## Crystals of space group Immm that contain sulfur: lattice parameter c, mean nearest-neighbour distance, density and lattice parameter b

The table below lists the lattice parameter c, mean nearest-neighbour distance, density and lattice parameter b of 6 crystals of space group Immm that contain sulfur, calculated with LDA in CP2K.

| crystal | c (Å) | mean nearest-neighbour distance (Å) | density (g/cm³) | b (Å) |
|---|---|---|---|---|
| Ge3Se2S | 11.5444 | 2.697 | 5.592 | 5.45 |
| Sn3Se2S | 12.3583 | 2.891 | 6.089 | 5.84 |
| Pb3Se2S | 12.5923 | 2.944 | 8.578 | 5.94 |
| Cd3Se2S | 11.7449 | 2.731 | 6.918 | 5.54 |
| SnPb2S3 | 12.2396 | 2.865 | 7.256 | 5.77 |
| SnPb2TeS2 | 12.5982 | 2.910 | 7.596 | 5.99 |

There is no exception here: the crystals follow the same order in lattice parameter b as in lattice parameter c. The lattice parameter c rises steadily along the series Ge3Se2S 11.5444 Å, Sn3Se2S 12.3583 Å, Pb3Se2S 12.5923 Å, in which one element descends its group of the periodic table.